Results for hafnium vacancies: maximum shift of a host atom and outward shift of the neighbours

This table gives the maximum shift of a host atom and outward shift of the neighbours for 15 hafnium vacancies. The values come from calculations with SevenNet-l3i5, done in SevenNet.

```
crystal,crystal structure,defect,max. shift of a host atom (Å),mean outward shift of neighbours (Å)
HfCo2,cubic Laves,"Hf vacancy, cell of 23 atoms",0.45,-0.050
Hf2TaNbC4,C2/m,"Hf vacancy (site 3 of 3), cell of 31 atoms",0.08,0.061
HfNbCN,P4/mmm,"Hf vacancy, +1.5% biaxial strain in the (001) plane, cell of 31 atoms",0.12,0.070
HfN,rock salt,"Hf vacancy, cell of 31 atoms",0.08,0.081
Hf3TiC2N2,R3m,"Hf vacancy (site 3 of 3), cell of 31 atoms",0.13,0.099
Hf4C3N,Pm-3m,"Hf vacancy (next to 4 C and 2 N), cell of 31 atoms",0.14,0.100
ZrHf5N6,P-3m1,"Hf vacancy (site 1 of 3), cell of 35 atoms",0.14,0.125
Hf3CN2,Immm,"Hf vacancy (site 2 of 2), cell of 29 atoms",0.16,0.133
HfC,P6_3/mmc,"Hf vacancy, cell of 31 atoms",0.15,0.143
Zr2HfN3,I4/mmm,"Hf vacancy, cell of 29 atoms",0.17,0.161
HfSiO4,Cmmm,"Hf vacancy, cell of 23 atoms",0.38,0.172
Hf3GeO8,P-43m,"Hf vacancy, cell of 23 atoms",0.25,0.182
HfGeO4,Cmmm,"Hf vacancy, cell of 23 atoms",0.44,0.206
ZrHf3O8,P1,"Hf vacancy (site 1 of 3), cell of 23 atoms",0.77,0.265
Hf3SnO8,Immm,"Hf vacancy (site 2 of 2), cell of 23 atoms",0.76,0.315
```

The outward shift of the neighbours is largest for the Hf vacancy in Hf3SnO8, with 0.315 Å. It is smallest for the Hf vacancy in HfCo2, with -0.050 Å. In most cases, a larger maximum shift of a host atom goes with a larger outward shift of the neighbours. Compare the Hf vacancy in HfCo2 with the Hf vacancy in ZrHf5N6. The maximum shift of a host atom is larger for the Hf vacancy in HfCo2 (0.45 Å) than for the Hf vacancy in ZrHf5N6 (0.14 Å). Still, the outward shift of the neighbours of the Hf vacancy in HfCo2 is smaller, at -0.050 Å against 0.125 Å.